Calculated values of band gaps are tabulated for 8 crystals that contain arsenic. The method is PBEsol and the program FLEUR. The mean atomic mass is not a calculated result. It follows from the formula.

```
crystal        structure  band gap (eV)  mean atomic mass (u)
Ca3Ag3As2P         P-62m           0.00                  69.4
Cu3As           P6_3/mmc           0.00                  66.4
NbSiAs            P4/nmm           0.00                  65.3
Ca3SbAs            Pm-3m           0.44                  63.4
Al2SbAs             P3m1           0.28                  62.7
Cu6AsP            P4/mmm           0.00                  60.9
TiCoAs      half-Heusler           1.36                  60.6
AlGa3AsP3           P3m1           1.01                  50.5
```

There is a general tendency for the band gap to decrease as the mean atomic mass increases. Ca3SbAs and Cu6AsP go against this: Ca3SbAs has the higher mean atomic mass (63.4 u against 60.9 u), yet its band gap is larger (0.44 eV against 0.00 eV). A similar mean atomic mass need not mean a similar band gap: Cu6AsP and TiCoAs have mean atomic masses of 60.9 u and 60.6 u but band gaps of 0.00 eV and 1.36 eV.